Calculated with PBEsol in GPAW, the minimum direct gaps of 13 crystals of space group R3 that contain sulfur are collected in the table below. The crystal structures were relaxed beforehand with PBE. No calculation enters the mean atomic mass, which the formula alone fixes.

| crystal | minimum direct gap (eV) | mean atomic mass (u) |
|---|---|---|
| LiTi2SbS6 | 0.70 | 42 |
| NaLiNbSbS6 | 0.54 | 44 |
| NaLiNbPS6 | 1.08 | 35 |
| Li2NbPS6 | 1.11 | 33 |
| Li2NbVS6 | 0.70 | 35 |
| NbAlCd2S6 | 0.97 | 54 |
| Zn2CdS3 | 1.42 | 57 |
| Ca2NbAlS6 | 1.27 | 39 |
| Mg2NbAlS6 | 1.14 | 36 |
| Sc2GaInS6 | 0.97 | 47 |
| Li2NbSbS6 | 0.50 | 42 |
| NaLiNbVS6 | 0.74 | 37 |
| Li2HfWS6 | 0.74 | 57 |

At 1.42 eV, the minimum direct gap of Zn2CdS3 is the largest in the set, and at 0.50 eV, that of Li2NbSbS6 is the smallest. The mean atomic mass does not follow the minimum direct gap in any clear way here. Split by whether they contain antimony, the crystals differ in mean minimum direct gap: 0.58 eV for those 3, 1.01 eV for the others.